Calculated band gap, effective electron mass and effective hole mass of crystals that contain gold

The table below lists the band gap, effective electron mass and effective hole mass of 7 crystals that contain gold, all calculated with PBEsol in CP2K 2026.2. Keep in mind that a different method, r2SCAN, was used to relax the crystal structures before these calculations were done.

```
crystal               band gap (eV)  electron mass (mₑ)  hole mass (mₑ)
Rb2Au2I3Cl3 (P1)                0.4                 0.1             0.2
Rb2Au2ICl5 (P1)                 0.6                 0.2             0.3
Cs3AuGe4 (Pmmn)                 0.8                 0.8             0.4
RbAuCl3 (C2/m)                  0.8                 0.3             0.6
LiAuBr2 (R-3m)                  0.6                 0.2             0.7
ZnAu2O4 (I4_1/a)                1.3                 1.3             0.7
AlAuSeS (I2_12_12_1)            0.7                 0.2             0.8
```

If you sort the table by band gap, you will find that a larger band gap generally means a larger effective electron mass. Measured band gaps are usually larger than those calculated with PBEsol.